Here are 7 crystals of space group P2_1/m that contain carbon, each with its volume per atom, band gap and density. None of these numbers is measured. They come from PBE calculations that I ran in VASP 6.6.1.

```
crystal    volume per atom (Å³)  band gap (eV)  density (g/cm³)
BaTeCNCl                   28.5          2.676             3.81
BaCNClO                    20.0          5.404             3.57
Ag2CO3                     13.6          0.498             5.59
Na2ScPCO7                  13.8          4.465             2.47
Hf2VC3                     11.4          0.000            10.82
Ti3CN2                      9.8          0.000             5.19
BaCSNCl                    24.3          4.141             3.16
```

As a rule of thumb, the density and the band gap pull in opposite directions here: where the density is higher, the band gap tends to be smaller. The rule does not hold for BaCNClO compared with Na2ScPCO7. Its density is higher (3.57 g/cm³ versus 2.47 g/cm³), but its band gap is larger (5.404 eV versus 4.465 eV). The 3 crystals that contain chlorine average 4.074 eV in band gap. The remaining ones average 1.241 eV. Measured volumes are usually slightly smaller than those from PBE, so the densities from PBE are slightly too low.